### Data on crystals of space group Amm2: volume per atom and density

Each of the 7 crystals of space group Amm2 below appears with its volume per atom and density, computed with PBE+D3(BJ) in Quantum ESPRESSO 7.5.

| crystal | volume per atom (Å³) | density (g/cm³) |
|---|---|---|
| B6PN5 | 10.02 | 2.29 |
| B6AsN5 | 10.07 | 2.88 |
| B6SbN5 | 10.42 | 3.41 |
| NaAlTe2 | 27.64 | 4.58 |
| MgSn3O4 | 17.34 | 5.32 |
| GaAgSeS | 20.16 | 5.94 |
| AlAgTe2 | 26.08 | 6.21 |

The density ranges from 2.29 g/cm³ for B6PN5 to 6.21 g/cm³ for AlAgTe2. On the whole, the volume per atom follows the density, with a higher density usually accompanied by a larger volume per atom. This does not hold for GaAgSeS and NaAlTe2. The density of GaAgSeS is higher (5.94 g/cm³ against 4.58 g/cm³), while its volume per atom is smaller (20.16 Å³ against 27.64 Å³). In g/cm³, density is 1.6605 times the mean atomic mass in u divided by the volume per atom in Å³.